# Maximum atomic spin moment, gap between filled and empty levels and defect formation energy for a set of fluorine interstitials

This table holds 15 fluorine interstitials. For each one it gives the maximum atomic spin moment, gap between filled and empty levels and defect formation energy, as calculated with PBEsol in Quantum ESPRESSO.

```json
[
  {"crystal": "CrF3", "crystal structure": "R-3c", "defect": "F interstitial, cell of 33 atoms", "max. spin moment of an atom (μB)": 2.2, "gap between filled and empty levels (eV)": 0.438, "defect formation energy (eV)": 3.514},
  {"crystal": "VF2", "crystal structure": "rutile", "defect": "F interstitial, +0.5% biaxial strain in the (001) plane, cell of 25 atoms", "max. spin moment of an atom (μB)": 2.1, "gap between filled and empty levels (eV)": 0.000, "defect formation energy (eV)": -3.161},
  {"crystal": "MgO", "crystal structure": "rock salt", "defect": "F interstitial, cell of 33 atoms", "max. spin moment of an atom (μB)": 0.6, "gap between filled and empty levels (eV)": 1.266, "defect formation energy (eV)": 2.360},
  {"crystal": "MgZnO2", "crystal structure": "P4/mmm", "defect": "F interstitial, cell of 33 atoms", "max. spin moment of an atom (μB)": 0.6, "gap between filled and empty levels (eV)": 0.577, "defect formation energy (eV)": 1.998},
  {"crystal": "MgZnSi2O6", "crystal structure": "R3", "defect": "F interstitial, cell of 41 atoms", "max. spin moment of an atom (μB)": 0.5, "gap between filled and empty levels (eV)": 1.339, "defect formation energy (eV)": 2.131},
  {"crystal": "ScNb2InO8", "crystal structure": "P2", "defect": "F interstitial, cell of 25 atoms", "max. spin moment of an atom (μB)": 0.5, "gap between filled and empty levels (eV)": 1.000, "defect formation energy (eV)": 0.548},
  {"crystal": "CaF2", "crystal structure": "fluorite", "defect": "F interstitial, cell of 25 atoms", "max. spin moment of an atom (μB)": 0.5, "gap between filled and empty levels (eV)": 0.000, "defect formation energy (eV)": 1.119},
  {"crystal": "BeO", "crystal structure": "wurtzite", "defect": "F interstitial, cell of 37 atoms", "max. spin moment of an atom (μB)": 0.4, "gap between filled and empty levels (eV)": 1.149, "defect formation energy (eV)": 3.965},
  {"crystal": "SnO2", "crystal structure": "P4_2/mnm", "defect": "F interstitial, cell of 25 atoms", "max. spin moment of an atom (μB)": 0.3, "gap between filled and empty levels (eV)": 0.499, "defect formation energy (eV)": 1.075},
  {"crystal": "NaLiAl2Se4", "crystal structure": "C222_1", "defect": "F interstitial, cell of 33 atoms", "max. spin moment of an atom (μB)": 0.2, "gap between filled and empty levels (eV)": 0.000, "defect formation energy (eV)": -2.671},
  {"crystal": "Zr3HfS8", "crystal structure": "P1", "defect": "F interstitial, cell of 25 atoms", "max. spin moment of an atom (μB)": 0.2, "gap between filled and empty levels (eV)": 0.097, "defect formation energy (eV)": -1.917},
  {"crystal": "BeSO4", "crystal structure": "I-4", "defect": "F interstitial, cell of 31 atoms", "max. spin moment of an atom (μB)": 0.2, "gap between filled and empty levels (eV)": 0.000, "defect formation energy (eV)": 1.015},
  {"crystal": "InGaZnO4", "crystal structure": "R3m", "defect": "F interstitial, cell of 29 atoms", "max. spin moment of an atom (μB)": 0.1, "gap between filled and empty levels (eV)": 0.000, "defect formation energy (eV)": 0.359},
  {"crystal": "Sc3GaN4", "crystal structure": "P-43m", "defect": "F interstitial, cell of 33 atoms", "max. spin moment of an atom (μB)": 0.1, "gap between filled and empty levels (eV)": 0.000, "defect formation energy (eV)": -1.433},
  {"crystal": "Ge3N4", "crystal structure": "I-43d", "defect": "F interstitial, cell of 29 atoms", "max. spin moment of an atom (μB)": 0.1, "gap between filled and empty levels (eV)": 0.000, "defect formation energy (eV)": 1.066}
]
```

Crystals with a higher defect formation energy mostly have a larger gap between filled and empty levels as well. There are exceptions. Among the departures from this tendency is the F interstitial in CaF2. Its defect formation energy of 1.119 eV exceeds the 0.548 eV of the F interstitial in ScNb2InO8, whereas its gap between filled and empty levels (0.000 eV) is smaller than the 1.000 eV found for the F interstitial in ScNb2InO8. The gap between filled and empty levels averages 1.061 eV over the 3 crystals that contain magnesium. Over the other crystals it averages 0.265 eV. We treat the defects as neutral. Atoms are exchanged with the pure elements in the energies given.